Listed below are the surface energy and mean nearest-neighbour distance of 9 films that contain tellurium. None of the values is taken from experiment: each was calculated with HSE06, with the unnamed code used for the runs.

\begin{tabular}{lrrrr}
\hline
crystal & crystal structure & film & surface energy (J/m²) & mean nearest-neighbour distance (Å) \\
\hline
GaBiTeO6(11-20) & P312 & 5.2 Å & 1.0 & 1.88 \\
Ag2GeTeS2(100) & Imm2 & 6.2 Å & 0.3 & 2.35 \\
ZnInAsTe(11-20) & R3m & 10.7 Å & 0.4 & 2.54 \\
ZnTe(11-20) & P6\_422 & 7.1 Å & 0.3 & 2.61 \\
MgZnTe2(110) & I-42d & 20.0 Å & 0.3 & 2.68 \\
AuSbTe(110) & C2/c & 12.6 Å & 0.2 & 2.70 \\
MgHgTe2(110) & I-42d & 6.8 Å & 0.3 & 2.76 \\
Mg2CdHgTe4(11-20) & P3m1 & 6.9 Å & 0.2 & 2.76 \\
GeSn4Te5(100) & I4 & 14.7 Å & 0.2 & 2.90 \\
\hline
\end{tabular}

At one end of the range lies GeSn4Te5(100), whose mean nearest-neighbour distance of 2.90 Å is the largest in the table. At the other end lies GaBiTeO6(11-20), with 1.88 Å. A tendency can be seen in the table: where the surface energy is higher, the mean nearest-neighbour distance is usually smaller. Exceptions do occur. For MgHgTe2(110), a surface energy of 0.3 J/m² is found together with a mean nearest-neighbour distance of 2.76 Å, and for AuSbTe(110), a surface energy of 0.2 J/m² together with a mean nearest-neighbour distance of 2.70 Å. Thus MgHgTe2(110) has the higher surface energy, but its mean nearest-neighbour distance is larger.